Listed here are 16 crystals of space group P2/m that contain carbon together with their density and volume per atom, as calculated in VASP at the r2SCAN level. The mean atomic mass given for each crystal follows from its formula alone.

\begin{tabular}{lrrr}
\hline
crystal & mean atomic mass (u) & density (g/cm³) & volume per atom (Å³) \\
\hline
TiNbC2 & 41 & 6.38 & 10.7 \\
ZrHf2C3 & 81 & 10.59 & 12.7 \\
VWCN & 65 & 11.41 & 9.5 \\
HfTi2MoC4 & 52 & 8.09 & 10.7 \\
HfTa2C3 & 96 & 13.86 & 11.5 \\
Ti2NbMoC4 & 42 & 6.60 & 10.5 \\
HfTa2NbC4 & 85 & 12.35 & 11.5 \\
Ti3Ta2NbC6 & 56 & 8.67 & 10.7 \\
CaIn2C2 & 59 & 5.37 & 18.2 \\
Ti6CN5 & 31 & 5.31 & 9.6 \\
Zr4CN3 & 52 & 7.06 & 12.3 \\
Ti8CN3 & 36 & 4.83 & 12.5 \\
TaNbW2C4 & 86 & 13.27 & 10.8 \\
Hf2VC3 & 74 & 10.85 & 11.3 \\
Ta2W2CN & 126 & 16.11 & 13.0 \\
ZrTa7C8 & 91 & 13.30 & 11.3 \\
\hline
\end{tabular}

Ta2W2CN has the highest density in the table, at 16.11 g/cm³, while Ti8CN3 has the lowest, at 4.83 g/cm³. The density and the mean atomic mass tend to go up and down together across the table. CaIn2C2 does not follow this pattern: its mean atomic mass is higher than that of HfTi2MoC4 (59 u against 52 u), yet its density is lower (5.37 g/cm³ against 8.09 g/cm³). More room per atom, 18.2 Å³ against 10.7 Å³, explains why CaIn2C2 is less dense than HfTi2MoC4 although its atoms are heavier. Density being mean atomic mass divided by volume per atom, the volume wins out here. The same departure is seen for ZrHf2C3 relative to VWCN, where ZrHf2C3 has the higher mean atomic mass (81 u against 65 u) and yet a density that is lower (10.59 g/cm³ versus 11.41 g/cm³). Density is mean atomic mass over volume per atom. For ZrHf2C3 the volume per atom is 12.7 Å³ and for VWCN it is 9.5 Å³, and this difference outweighs the heavier atoms of ZrHf2C3, which is why ZrHf2C3 is the less dense of the pair.